Table of mean nearest-neighbour distance, formation energy and density for crystals that contain antimony

All values in the table come from PET-OMAD-S calculations in UPET, and they cover the mean nearest-neighbour distance, formation energy and density of 19 crystals that contain antimony.

| crystal | mean nearest-neighbour distance (Å) | formation energy (eV/atom) | density (g/cm³) |
|---|---|---|---|
| CaMg2SbAs (P3m1) | 2.798 | -0.82 | 3.8 |
| KHgSb (P6_3mc) | 3.011 | -0.29 | 5.2 |
| Al2InSbAs2 (Imm2) | 2.525 | -0.25 | 4.6 |
| AlGaSbAs (Pmm2) | 2.525 | -0.22 | 4.7 |
| Ga4Sb2AsP (Cm) | 2.461 | -0.21 | 5.3 |
| Al2GaInSb2As2 (Pm) | 2.535 | -0.20 | 4.8 |
| BiSb3Te5Se (Cm) | 2.971 | -0.17 | 6.9 |
| Cu3SbSe4 (I-42m) | 2.403 | -0.16 | 5.9 |
| Ga5Sb4As (Cm) | 2.572 | -0.15 | 5.5 |
| Al2In3Sb3As2 (Imm2) | 2.642 | -0.15 | 5.1 |
| Al4BiSb2As (I-42m) | 2.567 | -0.12 | 4.7 |
| Pt6SbAs (I4mm) | 2.699 | -0.11 | 17.7 |
| Al3InSb4 (Pmm2) | 2.681 | -0.10 | 4.7 |
| MgSiSb2 (I-42d) | 2.636 | -0.02 | 4.1 |
| Ga6Sb2As3P (Cm) | 2.566 | -0.01 | 6.2 |
| AlSb2P3 (I-4m2) | 2.504 | 0.17 | 4.1 |
| Hg3Sb2 (Pn-3m) | 2.918 | 0.22 | 9.2 |
| GaSb2P3 (I-4m2) | 2.501 | 0.22 | 4.6 |
| AlSb3P4 (P-4m2) | 2.540 | 0.24 | 4.2 |

In terms of formation energy, the range runs from -0.82 eV/atom for CaMg2SbAs up to 0.24 eV/atom for AlSb3P4. No clear link shows up between the formation energy and the mean nearest-neighbour distance in this set. The 5 crystals that contain phosphorus have a mean formation energy of 0.08 eV/atom, and the others one of -0.18 eV/atom.